The following 7 crystals of three elements were calculated with PBEsol in VASP 6.6.1, and the table reports their density and mean nearest-neighbour distance. The mean atomic mass column follows from the formula of each crystal and is included for reference.

```
crystal,mean atomic mass (u),density (g/cm³),mean nearest-neighbour distance (Å)
VAlS4 (I-4),34.4,2.573,2.17
ZnBe3Te4 (R3m),75.4,5.314,2.45
ZrGeO4 (P-4m2),38.0,5.976,1.95
Hg6SeS5 (P-4m2),120.2,7.653,2.56
Ti2NbCo9 (Cmmm),59.9,8.949,2.48
Cu3Ag3Sn2 (Pmm2),94.0,9.666,2.75
LaOs2Si2 (I4/mmm),115.1,10.920,2.57
```

Crystals with a larger mean nearest-neighbour distance tend to have a higher density as well, although the trend is not without exceptions. VAlS4 and ZrGeO4 run counter to this tendency. VAlS4 has the larger mean nearest-neighbour distance of the two, 2.17 Å against 1.95 Å, but a lower density, 2.573 g/cm³ against 5.976 g/cm³.

The densities range from 2.573 g/cm³ for VAlS4 to 10.920 g/cm³ for LaOs2Si2. For ZnBe3Te4 the mean nearest-neighbour distance is 2.45 Å and the density 5.314 g/cm³. For Ti2NbCo9 the values are 2.48 Å and 8.949 g/cm³, so only the density differs appreciably.